Calculated work function and density of states near the Fermi level for films that contain vanadium

Listed below are 6 films that contain vanadium with their work function and density of states near the Fermi level, all calculated in VASP 6.6.1 with rev-vdW-DF2. Before these calculations, the structures had been relaxed with PBE.

```
crystal,crystal structure,film,work function (eV),DOS within 0.2 eV of the Fermi level (states/eV per atom)
VPt2(001),–,"13 Å, Pt at the surface",5.513,1.16
VSi2(0001),P6_422,10.6 Å,4.392,0.93
VW3Si8(010),Immm,11.8 Å,4.622,0.57
VO2(001),P4_2/mnm,5.7 Å,5.120,0.51
Sc2VN3(10-10),–,"8 Å, Sc at the surface",3.267,0.48
Lu2Sc4V3N9(10-10),–,"8 Å, Lu at the surface",3.614,0.40
```

As a rule, the work function is larger where the density of states near the Fermi level is higher, with some exceptions. Compared with VO2(001), VSi2(0001) has the higher density of states near the Fermi level (0.93 states/eV per atom against 0.51 states/eV per atom) and still the smaller work function (4.392 eV against 5.120 eV). Of the crystals listed, VPt2(001) has the highest density of states near the Fermi level, at 1.16 states/eV per atom, and Lu2Sc4V3N9(10-10) the lowest, at 0.40 states/eV per atom.